The following table presents the shear modulus, Debye temperature and longitudinal speed of sound of 7 crystals of space group Cm that contain oxygen, as calculated with MACE-MPA-0 using MACE.

```
crystal	shear modulus (GPa)	elastic Debye temperature (K)	longitudinal speed of sound (km/s)
HfSiN2O	58.71	432	5.473
LaBi3O8	35.90	283	3.998
Lu2TaAsO8	78.38	442	5.572
MgZn4CdO6	34.80	364	5.543
Al3In2CuO8	59.71	501	6.737
Y2ScAlO6	40.27	433	5.863
ZrHfNb2O8	34.31	340	5.633
```

The highest Debye temperature in the table belongs to Al3In2CuO8, with 501 K. The lowest Debye temperature is that of LaBi3O8, with 283 K. Crystals with a higher shear modulus generally have a higher Debye temperature as well, although the relation is not strict. HfSiN2O and Y2ScAlO6 do not follow the tendency. The shear modulus is 58.71 GPa for HfSiN2O and 40.27 GPa for Y2ScAlO6, so higher for HfSiN2O, while the Debye temperature of HfSiN2O (432 K) is lower than that of Y2ScAlO6 (433 K).